Results for crystals that contain copper: Fermi velocity and density of states near the Fermi level

Using GPAW at the WC level, I obtained the Fermi velocity and density of states near the Fermi level of 13 crystals that contain copper, as listed below. Before these calculations, I relaxed the crystal structures with r2SCAN. I did not calculate the mean atomic mass. It is fixed by the chemical formula alone.

```
crystal      structure  mean atomic mass (u)  mean Fermi velocity (×10⁵ m/s)  DOS within 0.2 eV of the Fermi level (states/eV per atom)
Ti2AlCu           Pmmm                  46.6                            3.06                                                      0.989
Ti2Cu           I4/mmm                  53.1                            3.17                                                      0.621
AlCu3             Pmmm                  54.4                           10.20                                                      0.281
AlCu3            Fm-3m                  54.4                           11.90                                                      0.264
TiCu            P4/nmm                  55.7                            3.84                                                      0.622
ScCuSn    half-Heusler                  75.7                            3.89                                                      0.174
CuRh              Cmmm                  83.2                            3.48                                                      1.260
CuGeTeSe        P4/mmm                  85.7                            6.08                                                      0.478
InCuAgIr          Pmmm                 119.6                            6.72                                                      0.274
HfTaCu2          P-6m2                 121.6                            2.95                                                      0.815
CuPdSnBi          P3m1                 124.4                            9.37                                                      0.392
CuAgSnBi          P3m1                 124.8                            8.44                                                      0.391
CuAuSnBi          P3m1                 147.1                            8.07                                                      0.446
```

The density of states near the Fermi level is highest for CuRh, with 1.260 states/eV per atom, and lowest for ScCuSn, with 0.174 states/eV per atom. Crystals with a higher density of states near the Fermi level mostly have a lower Fermi velocity. I note an exception in CuPdSnBi and ScCuSn: CuPdSnBi has the higher density of states near the Fermi level (0.392 states/eV per atom, against 0.174 states/eV per atom for ScCuSn), while its Fermi velocity of 9.37 ×10⁵ m/s is higher than the 3.89 ×10⁵ m/s of ScCuSn.